Crystals of space group P6/mmm: longitudinal speed of sound and Fermi velocity

For 8 crystals of space group P6/mmm, the table reports the longitudinal speed of sound and Fermi velocity, computed at the LDA level in GPAW.

```
crystal  longitudinal speed of sound (km/s)  mean Fermi velocity (×10⁵ m/s)
LuB2                                    6.7                            6.89
Li2Pt                                   3.7                            8.15
ScB2                                   11.3                            6.04
TaB2                                    7.1                            9.21
Zr                                      4.9                            3.47
LaCu2                                   3.8                            5.55
Li2Zn                                   4.6                            8.20
Hf                                      3.8                            3.79
```

TaB2 shows the highest Fermi velocity in the set, 9.21 ×10⁵ m/s, while Zr shows the lowest, 3.47 ×10⁵ m/s. The longitudinal speed of sound does not follow the Fermi velocity in any evident way within this set.